## Worked example with crystals of space group R3m that contain lead and their band gaps

We calculated the band gaps for 8 crystals of space group R3m that contain lead and collected the results in the table below. The method was PBE, and the program was FLEUR. Note for beginners: the mean atomic mass was obtained from the chemical formula alone, not from the calculations.

```
crystal	mean atomic mass (u)	band gap (eV)
HgPbTe2	165.7	0.2
SiPb3	162.4	0.0
ScTaPd2Pb2	142.2	0.4
SnPbTeSe	133.1	0.2
GePb2C	124.8	0.0
MgPbTeSe	109.5	0.6
Ge3PbSe3S	86.8	0.5
PbTiO3	60.6	2.4
```

Next we compared the mean atomic mass with the band gap. Crystals with a higher mean atomic mass mostly had a smaller band gap, though not in every case. Not all crystals followed this. Compared with GePb2C, HgPbTe2 had a higher mean atomic mass, 165.7 u against 124.8 u, and still a larger band gap, 0.2 eV against 0.0 eV.

The band gaps we obtained with PBE are likely to be smaller than measured band gaps, since this is usually the case for PBE.